### Crystals of space group R3m: calculated density of states near the Fermi level, mean nearest-neighbour distance and density

The density of states near the Fermi level, mean nearest-neighbour distance and density reported here for 17 crystals of space group R3m are calculated values. I obtained them with LDA, as implemented in CP2K 2026.2, and list them in the table. The mean atomic mass column requires no calculation, as it is determined by the formula of each crystal.

```
crystal     mean atomic mass (u)  DOS within 0.2 eV of the Fermi level (states/eV per atom)  mean nearest-neighbour distance (Å)  density (g/cm³)
AlGaSbP                     62.4                                                      0.030                                 2.42              4.3
Ge3Sn                       84.1                                                      0.042                                 2.47              5.7
In5As4N                     88.8                                                      0.097                                 2.47              5.9
SiSnSb2                     97.6                                                      0.120                                 2.63              4.8
AlGaAsN                     46.4                                                      0.133                                 2.04              4.8
CdSnSb2                    118.7                                                      0.212                                 2.76              5.9
In2TeSeS                    93.7                                                      0.232                                 2.70              6.3
ZnSiGe2Te2                  82.3                                                      0.233                                 2.46              5.4
GaInTeSe2                   94.0                                                      0.295                                 2.70              6.5
GaGe2BiTe5                 118.0                                                      0.317                                 2.87              7.0
InBSbAs                     80.6                                                      0.353                                 2.27              6.6
InTlTe3                    140.4                                                      0.481                                 2.98              7.8
InBBi2                     135.9                                                      0.485                                 2.51              8.7
TiPbTe3                    127.6                                                      0.487                                 2.82              7.4
NiSe                        68.8                                                      0.512                                 2.32              7.7
Mn4PbTe4Se                 101.6                                                      0.518                                 2.65              5.5
Ni2TeS                      69.3                                                      0.577                                 2.29              7.1
```

In this set, the mean nearest-neighbour distance is largest for InTlTe3 and smallest for AlGaAsN, at 2.98 Å and 2.04 Å respectively. The mean atomic mass and the mean nearest-neighbour distance broadly go together in this table. A higher mean atomic mass usually comes with a larger mean nearest-neighbour distance. The trend breaks down for InBBi2 relative to In2TeSeS. Its mean atomic mass is higher, at 135.9 u against 93.7 u, but its mean nearest-neighbour distance is smaller, at 2.51 Å against 2.70 Å. I also find the opposite behaviour for InBSbAs and AlGaSbP, where the higher mean atomic mass belongs to InBSbAs (80.6 u, compared with 62.4 u for AlGaSbP) but the mean nearest-neighbour distance of InBSbAs, 2.27 Å, is smaller than the 2.42 Å obtained for AlGaSbP. As is typical for LDA, the calculated volumes are likely to be slightly too small and the densities slightly too large.